# Minimum direct gaps, crystals of space group I4/mcm that contain oxygen

Minimum direct gaps of 10 crystals of space group I4/mcm that contain oxygen, from PBE calculations in FLEUR MaX-R8.1. Geometries come from a relaxation with PBEsol. Mean atomic mass comes from the formula alone.

```
crystal  mean atomic mass (u)  minimum direct gap (eV)
MnZnO3                  33.66                      0.4
LuAlO3                  49.99                      4.0
AlBiO3                  56.79                      1.8
MgMnO3                  25.45                      0.5
SrHfO3                  62.82                      4.2
LaLuO3                  72.38                      2.3
SrMnO3                  38.11                      0.6
AlInO3                  37.96                      0.9
LuYO3                   62.37                      1.9
LaAlO3                  42.78                      3.7
```

SrHfO3 tops the table in minimum direct gap with 4.2 eV, and MnZnO3 comes last with 0.4 eV. Where minimum direct gap is larger, mean atomic mass is mostly higher as well.

For LuAlO3 the minimum direct gap is larger than for LaLuO3 (4.0 eV, 2.3 eV), but the mean atomic mass is lower (49.99 u, 72.38 u). Likewise, LaAlO3 has a larger minimum direct gap than AlBiO3 (3.7 eV against 1.8 eV) but a lower mean atomic mass (42.78 u against 56.79 u). Crystals that contain manganese (3 of them) average 0.5 eV in minimum direct gap, against 2.7 eV for the others.